Calculations with PBEsol in VASP gave the density, density of states near the Fermi level and formation energy of 10 crystals that contain lanthanum, which are collected in this table. The mean atomic mass in the table was not a result of the calculations but followed from the formula.

| crystal | density (g/cm³) | mean atomic mass (u) | DOS within 0.2 eV of the Fermi level (states/eV per atom) | formation energy (eV/atom) |
|---|---|---|---|---|
| La2HC (R-3m) | 6.39 | 72.71 | 0.44 | −0.328 |
| LaAl2Ni (Cmmm) | 5.26 | 62.89 | 0.79 | −0.515 |
| LaAu2Ge2 (I4/mmm) | 11.07 | 135.62 | 0.28 | −0.653 |
| LaAl3Au (I4mm) | 6.77 | 83.37 | 0.25 | −0.673 |
| LaPt2GePb (Pmm2) | 12.54 | 161.78 | 0.58 | −0.712 |
| LaCoPdSi2 (I-4m2) | 7.13 | 72.09 | 0.60 | −0.829 |
| LaNbS4 (I-4m2) | 3.63 | 60.01 | 0.13 | −1.168 |
| LaAl2FeO6 (P4/mmm) | 5.67 | 34.47 | 0.13 | −2.476 |
| La2AlRuO6 (R-3) | 7.26 | 50.19 | 0.45 | −2.815 |
| RbLaTiNbO6 (F-43m) | 6.13 | 46.11 | 0.21 | −2.963 |

The highest formation energy in the table, −0.328 eV/atom, was found for La2HC. The lowest, −2.963 eV/atom, was found for RbLaTiNbO6. Crystals with a higher formation energy mostly had a higher mean atomic mass as well. La2HC and LaPt2GePb went against this. With a formation energy of −0.328 eV/atom, La2HC exceeded LaPt2GePb, at −0.712 eV/atom, yet the mean atomic mass of La2HC was 72.71 u and thus lower than the 161.78 u of LaPt2GePb. A further exception was found for LaAl2Ni and LaAl3Au: LaAl2Ni had the higher formation energy (−0.515 eV/atom against −0.673 eV/atom), yet its mean atomic mass was lower than that of LaAl3Au (62.89 u against 83.37 u). Averaged over the 3 crystals that contain oxygen, the formation energy was −2.751 eV/atom. For the rest it was −0.697 eV/atom.